Density, volume per atom and Fermi velocity of crystals of space group Cmmm that contain molybdenum

Calculations with LDA in VASP 6.6.1 provided the density, volume per atom and Fermi velocity of the 7 crystals of space group Cmmm that contain molybdenum in the table.

| crystal | density (g/cm³) | volume per atom (Å³) | mean Fermi velocity (×10⁵ m/s) |
|---|---|---|---|
| AlMo | 6.9 | 14.70 | 6.296 |
| AgMo | 11.0 | 15.35 | 5.764 |
| NbMo | 9.7 | 16.13 | 8.052 |
| CuRuMo2 | 10.9 | 13.61 | 4.787 |
| TaMo | 14.3 | 16.07 | 7.432 |
| Mo2SiGe | 8.4 | 14.51 | 5.392 |
| CoMo3 | 10.5 | 13.76 | 4.360 |

A larger volume per atom is mostly accompanied by a higher Fermi velocity in this table. Compared with AlMo, AgMo has a larger volume per atom (15.35 Å³ against 14.70 Å³) and nevertheless a lower Fermi velocity (5.764 ×10⁵ m/s against 6.296 ×10⁵ m/s).